## Calculated volume per atom, density and band gap of crystals of 5 elements

For each of 14 crystals of 5 elements, the volume per atom, density and band gap given in the table were obtained from PBEsol calculations carried out with GPAW 26.7.0.

```
crystal         structure  volume per atom (Å³)  density (g/cm³)  band gap (eV)
Sr3LaTaAl3O12        Amm2                 11.47             6.19           0.00
Hf3Ru3BiAsP           P-6                 16.71            12.73           0.00
YScTa2Ga4As4         C222                 17.23             8.63           0.00
Sc2V2AlGaAs2           Pm                 16.23             5.60           0.00
AlGa2InSbAs3         Pmm2                 25.49             5.11           0.00
Cd2Sn5PbTe6Se2       Fmmm                 28.92             6.99           0.00
Y2Re4GeSnC2          Amm2                 16.64            11.36           0.00
CdCu4HgSi2O8           Pm                 11.85             6.58           0.00
Cu3AgHg2Sn2Te8         C2                 30.25             6.72           0.00
Zn2CdHgTe2Se2        Pmm2                 28.01             6.35           0.17
Sr2Cu2SeOF2          P4mm                 15.49             5.83           0.42
Mg4Zn2CoNiF16         P-1                 11.22             4.01           0.52
RbKAlGaH8            P2/m                 11.92             2.66           0.74
LiZnPTeSe3             P1                 25.64             4.33           1.09
```

Crystals with a higher density tend to have a smaller band gap, although the trend is not without exceptions. An exception is Zn2CdHgTe2Se2. Its density (6.35 g/cm³) is higher than that of AlGa2InSbAs3 (5.11 g/cm³), yet its band gap, 0.17 eV, is larger than the 0.00 eV of AlGa2InSbAs3.

These calculations do not indicate whether each crystal can be produced. Some of the crystals considered exist only on paper.